## Calculated band gap and effective electron mass across crystals of space group P6_3/mmc

For 9 crystals of space group P6_3/mmc, the table reports band gap and effective electron mass. All entries come from LDA calculations run in Quantum ESPRESSO. Prior to these calculations, PBEsol was used to relax the structures.

\begin{tabular}{lrr}
\hline
crystal & band gap (eV) & electron mass (mₑ) \\
\hline
LiBC & 0.791 & 0.18 \\
LiAlC & 1.934 & 0.32 \\
NaAlO2 & 1.710 & 0.35 \\
AlAgO2 & 1.569 & 0.52 \\
LiO & 2.120 & 0.92 \\
LiGaC & 1.060 & 0.26 \\
AlCuO2 & 2.005 & 0.70 \\
GaInO3 & 1.490 & 0.19 \\
LiInC & 0.395 & 0.06 \\
\hline
\end{tabular}

Among all entries, LiO shows the largest band gap (2.120 eV) and LiInC the smallest (0.395 eV). Crystals with a larger effective electron mass mostly have a larger band gap as well, though not without exceptions. Consider AlAgO2 and LiAlC. Although the effective electron mass of AlAgO2 is larger (0.52 mₑ against 0.32 mₑ), its band gap is smaller: 1.569 eV against 1.934 eV. In LiBC 0.791 eV, LiAlC 1.934 eV, LiGaC 1.060 eV, LiInC 0.395 eV, a single element moves down its group, and the band gap changes direction along the way. Of the entries, 5 contain oxygen. Their mean band gap is 1.779 eV, against 1.045 eV for the remainder.

With LDA, calculated band gaps usually come out smaller than measured values.